Calculated density and volume per atom of crystals that contain nickel

Using the chgnet package at the CHGNet 0.3.0 level, I obtained the density and volume per atom for 12 crystals that contain nickel, as tabulated below. The mean atomic mass is taken from the formula of each crystal and does not come from the computations.

| crystal | density (g/cm³) | mean atomic mass (u) | volume per atom (Å³) |
|---|---|---|---|
| NiO (R-3m) | 6.58 | 37.35 | 9.4 |
| ZnCo3Ni3Pd (P4mm) | 9.17 | 65.58 | 11.9 |
| Ni3Sn (I4/mmm) | 9.52 | 73.70 | 12.9 |
| Ni3Ag3Au2Sn4 (P2/m) | 10.33 | 114.04 | 18.3 |
| NiCu2 (I4/mmm) | 9.02 | 61.93 | 11.4 |
| Fe7Co4Ni3 (P4/mmm) | 8.34 | 57.34 | 11.4 |
| FeCoNiPd (P2/m) | 9.48 | 69.97 | 12.3 |
| Ti2NiIrSi2 (Pmn2_1) | 7.93 | 67.14 | 14.1 |
| Fe3CoNi2 (Pmmm) | 8.47 | 57.31 | 11.2 |
| Co5Ni (P2/m) | 9.05 | 58.89 | 10.8 |
| MnGaNi2 (I4/mmm) | 8.25 | 60.51 | 12.2 |
| NiSi (P2_13) | 6.27 | 43.39 | 11.5 |

Crystals with a larger volume per atom tend to have a higher mean atomic mass as well. Compare NiSi and Co5Ni. The volume per atom of NiSi is larger (11.5 Å³ against 10.8 Å³), but its mean atomic mass is lower (43.39 u against 58.89 u), contrary to the tendency.